The values in the table were not taken from experiment but calculated with PBE in VASP: they gave the volume per atom and maximum atomic spin moment of 9 crystals that contain vanadium.

| crystal | structure | volume per atom (Å³) | max. spin moment of an atom (μB) |
|---|---|---|---|
| Ta2VO6 | P4_2/mnm | 11.7 | 2.3 |
| VMnB3 | Cmcm | 8.0 | 1.8 |
| NbVO4 | Cmmm | 11.2 | 1.6 |
| VBiN2F2 | Cmmm | 14.2 | 1.1 |
| Ba2VSiO6 | P4/mmm | 11.8 | 1.0 |
| LaV12B6 | R-3m | 12.3 | 0.0 |
| Ca2V12As4P3 | P-6 | 14.8 | 0.0 |
| LaVB2 | Pnma | 15.7 | 0.0 |
| Rb7VAs4 | Pmn2_1 | 37.3 | 0.0 |

Taking only the 3 crystals that contain oxygen, we obtained a mean maximum atomic spin moment of 1.6 μB, compared with 0.5 μB for all others. On the whole, the volume per atom was smaller where the maximum atomic spin moment was larger. Comparing Ta2VO6 with VMnB3 gave a counterexample. The maximum atomic spin moment of Ta2VO6, 2.3 μB, was larger than that of VMnB3, 1.8 μB, whereas its volume per atom, 11.7 Å³, was larger than the 8.0 Å³ found for VMnB3.